Crystals of three elements compared by volumes per atom

SIESTA calculations with vdW-DF-cx give the volumes per atom of the 12 crystals of three elements listed here. The column of mean atomic mass follows directly from each formula.

| crystal | mean atomic mass (u) | volume per atom (Å³) |
|---|---|---|
| HfTiO4 (Pnc2) | 48 | 11.19 |
| Ta4BrN (P4mm) | 136 | 16.62 |
| NaLi4F5 (I4/mmm) | 15 | 9.63 |
| ScGa2N3 (P3m1) | 38 | 12.59 |
| LuInCu2 (Heusler) | 104 | 16.91 |
| Y2Pd2Pb (P4/mbm) | 120 | 21.97 |
| GaAl3N4 (P3m1) | 26 | 10.88 |
| WSeS (P-3m1) | 98 | 19.34 |
| NiRuSn8 (I-4c2) | 111 | 23.00 |
| AlBN2 (Amm2) | 16 | 10.24 |
| GaIn3O6 (R3) | 51 | 12.19 |
| CsRbCl2 (P4/mmm) | 72 | 31.01 |

The volume per atom ranges from 9.63 Å³ for NaLi4F5 to 31.01 Å³ for CsRbCl2. Crystals with a higher mean atomic mass mostly have a larger volume per atom as well. One departure: Ta4BrN exceeds CsRbCl2 in mean atomic mass (136 u against 72 u), while its volume per atom of 16.62 Å³ is smaller than the 31.01 Å³ of CsRbCl2. Averaged over the 3 crystals that contain gallium, the volume per atom is 11.89 Å³. The remaining crystals average 17.77 Å³.